# Films with (001) faces compared by band gap, surface energy, mean nearest-neighbour distance and ionisation energy

Collected below are 9 films with (001) faces and their band gap, surface energy, mean nearest-neighbour distance and ionisation energy, each value the result of an r2SCAN calculation in VASP.

```
crystal,crystal structure,film,band gap (eV),surface energy (J/m²),mean nearest-neighbour distance (Å),ionisation energy (eV)
AgReO4(001),I4_1/a,8.7 Å,2.21,0.3,1.874,7.38
KHgS(001),C2/m,14.2 Å,1.35,0.2,2.840,3.19
RuTe2(001),Pa-3,9.6 Å,0.63,0.9,2.583,4.92
Cs2Se(001),Pnma,21.4 Å,2.08,0.2,3.545,2.89
HfO2(001),P4_2/mnm,6.4 Å,4.83,1.8,1.940,6.70
PbTe(001),rock salt,12.9 Å,1.41,0.2,3.064,4.76
HfSnO4(001),P2_1/c,5.3 Å,3.10,1.5,1.969,7.14
AgCl(001),rock salt,21.8 Å,1.47,0.2,2.755,5.64
CaZnF4(001),I4_1/a,8.2 Å,5.80,0.6,1.978,8.61
```

Looking at band gap alone, CaZnF4(001) leads with 5.80 eV, and RuTe2(001) trails with 0.63 eV. As a rule, band gap and ionisation energy rise together in this table. Not every pair fits. With a band gap of 2.08 eV, Cs2Se(001) is ahead of RuTe2(001) at 0.63 eV, but its ionisation energy of 2.89 eV is lower than the 4.92 eV of RuTe2(001).